Calculations with PBEsol in the unnamed code were carried out for 16 crystals of space group P3m1, and the resulting product of resistivity and mean free path and formation energy are tabulated below.

| crystal | resistivity × mean free path (×10⁻¹⁶ Ω m²) | formation energy (eV/atom) |
|---|---|---|
| Ta2NbVC2 | 31.4 | -0.56 |
| TaVC | 26.1 | -0.55 |
| TiTaN | 22.6 | -1.26 |
| HfMoC | 18.5 | -0.47 |
| Al3NiAg | 15.5 | -0.33 |
| WMoSiC | 15.4 | -0.12 |
| ZrHf2C2N | 15.3 | -1.34 |
| Ti2Ta2CN | 14.1 | -0.96 |
| TiCu | 13.9 | 0.10 |
| AlWN2 | 11.8 | -0.70 |
| VMoSiC | 11.6 | -0.25 |
| NbVSi | 10.2 | 0.02 |
| Al2Cu3Ag | 9.4 | -0.03 |
| GaCuAg | 8.0 | 0.02 |
| TiTaMo | 7.9 | -0.09 |
| CuRh | 7.1 | 0.06 |

Crystals with a higher formation energy tend to have a smaller product of resistivity and mean free path. An exception is TaVC: its formation energy is higher than that of ZrHf2C2N (-0.55 eV/atom against -1.34 eV/atom), yet its product of resistivity and mean free path is larger (26.1 ×10⁻¹⁶ Ω m² against 15.3 ×10⁻¹⁶ Ω m²). Among the crystals listed, the formation energy is highest for TiCu at 0.10 eV/atom and lowest for ZrHf2C2N at -1.34 eV/atom.